This table gives calculated values, not measured ones: the volume per atom and formation energy of 8 crystals that contain selenium, obtained with rev-vdW-DF2 in VASP.

```
crystal,volume per atom (Å³),formation energy (eV/atom)
BiSbTeSeS (Cm),29.286,-0.28
TiMo2Se6 (P-3m1),20.546,-0.67
Sn4Se7S (R3m),26.541,-0.37
PtSnSe3S (C2/m),22.797,-0.39
Pt3MoTe3Se4S (Pm),22.284,-0.13
Ge2Sb4Te7Se (Cm),30.477,-0.12
TiMo3Se4S4 (Pmm2),19.334,-0.89
Ge7SnTeSe5S2 (Pm),23.906,-0.28
```

A larger volume per atom tends to go with a higher formation energy in this table. Sn4Se7S departs from this tendency: its volume per atom is larger than that of Pt3MoTe3Se4S (26.541 Å³ against 22.284 Å³), yet its formation energy is lower (-0.37 eV/atom against -0.13 eV/atom). The 4 crystals that contain tellurium have a mean formation energy of -0.20 eV/atom, the others a mean of -0.58 eV/atom.